This table holds ionisation energy, electron affinity and minimum direct gap of 9 films that contain zinc. Each value is a PBE0@PBE result from GPAW 26.7.0. Structures come from an earlier relaxation with PBE.

| crystal | crystal structure | film | ionisation energy (eV) | electron affinity (eV) | minimum direct gap (eV) |
|---|---|---|---|---|---|
| Zn2CdSe3(010) | Imm2 | 12.5 Å | 6.7 | 3.87 | 2.88 |
| ZnTe(110) | zinc blende | 6.6 Å | 6.2 | 3.02 | 3.30 |
| Zn2SeS(010) | Pmc2_1 | 20.5 Å | 6.8 | 3.50 | 3.32 |
| ZnCdTe2(11-20) | R3m | 4.5 Å | 6.3 | 2.75 | 3.55 |
| ZnO(10-10) | wurtzite | 5.7 Å | 7.8 | 4.11 | 3.70 |
| ZnS(10-10) | wurtzite | 13.3 Å | 7.2 | 3.19 | 4.05 |
| MgZnSe2(11-20) | P3m1 | 4.1 Å | 7.3 | 2.78 | 4.55 |
| Mg2ZnO3(010) | Immm | 8.5 Å | 6.8 | 2.03 | 4.81 |
| MgZnF4(100) | Cmmm | 6.7 Å | 11.4 | 3.98 | 7.55 |

The minimum direct gap ranges from 2.88 eV for Zn2CdSe3(010) to 7.55 eV for MgZnF4(100). Ionisation energy and minimum direct gap tend to rise together. A higher ionisation energy usually comes with a larger minimum direct gap. ZnO(10-10) and Mg2ZnO3(010) go against this. ZnO(10-10) has the higher ionisation energy (7.8 eV against 6.8 eV), yet its minimum direct gap is smaller: 3.70 eV against 4.81 eV. Mean minimum direct gap: 5.64 eV for the 3 crystals that contain magnesium, 3.47 eV for the others.